## Calculated elastic constant C11 and elastic constant C13 of crystals of space group I-4m2 that contain silver

Table contents: elastic constant C11 and elastic constant C13 of 8 crystals of space group I-4m2 that contain silver, from PBEsol calculations performed with VASP.

```
crystal,C11 (GPa),C13 (GPa)
InAgAu2,151.05,111.19
AlCuAg2,134.22,106.64
CuAg2Sn,126.94,99.62
TiAl2Ag,169.50,81.84
Al2AgAsSe2,105.30,53.98
Sc2AgAsSe2,73.65,52.33
In2AgAsSe2,84.48,46.75
KMnAgS2,76.06,17.23
```

The elastic constant C11 ranges from 73.65 GPa for Sc2AgAsSe2 to 169.50 GPa for TiAl2Ag. In most cases the elastic constant C11 is higher where the elastic constant C13 is higher. For AlCuAg2 and TiAl2Ag the trend does not hold: AlCuAg2 has the higher elastic constant C13 (106.64 GPa, 81.84 GPa for TiAl2Ag), and its elastic constant C11 of 134.22 GPa is lower than the 169.50 GPa of TiAl2Ag. The elastic constant C11 averages 87.81 GPa over the 3 entries that contain selenium and 131.55 GPa over all other entries.